Formation energy, effective electron mass and effective hole mass for a set of crystals that contain indium

The table below lists the formation energy, effective electron mass and effective hole mass of 14 crystals that contain indium, calculated with PBEsol in VASP.

```
crystal	structure	formation energy (eV/atom)	electron mass (mₑ)	hole mass (mₑ)
Al2InB3N6	P3m1	-0.684	0.875	1.12
Sc2AlIn2N5	C2/m	-0.961	0.510	0.71
ScInO3	R-3c	-2.513	0.335	0.74
InBSbP	R3m	0.126	0.316	0.15
YAl4InN6	P3m1	-1.128	0.264	0.78
Al3Ga2InAsP5	Cm	-0.414	0.220	0.30
AlInS2	C2/c	-0.799	0.187	0.50
Mg2Zn4GaIn3O12	Pm	-1.724	0.174	0.80
Al3InSbAsP2	Pm	-0.298	0.153	0.21
Al5InSb5As	Pm	-0.136	0.082	0.15
AlGa2In2As3P2	Cm	-0.298	0.052	0.12
AlGaInAs3	C222_1	-0.298	0.040	0.09
AlIn6As2P5	R3m	-0.225	0.039	0.10
GaIn2AsP2	Imm2	-0.250	0.039	0.11
```

If you compare the formation energy and the effective hole mass column, you will see that a higher formation energy mostly goes with a smaller effective hole mass. InBSbP and AlGaInAs3 go against this tendency. The formation energy is 0.126 eV/atom for InBSbP and −0.298 eV/atom for AlGaInAs3, so it is higher for InBSbP, but the effective hole mass of InBSbP is larger: 0.15 mₑ compared with 0.09 mₑ. With 0.126 eV/atom, the formation energy of InBSbP is the highest in this table. The formation energy of ScInO3, −2.513 eV/atom, is the lowest.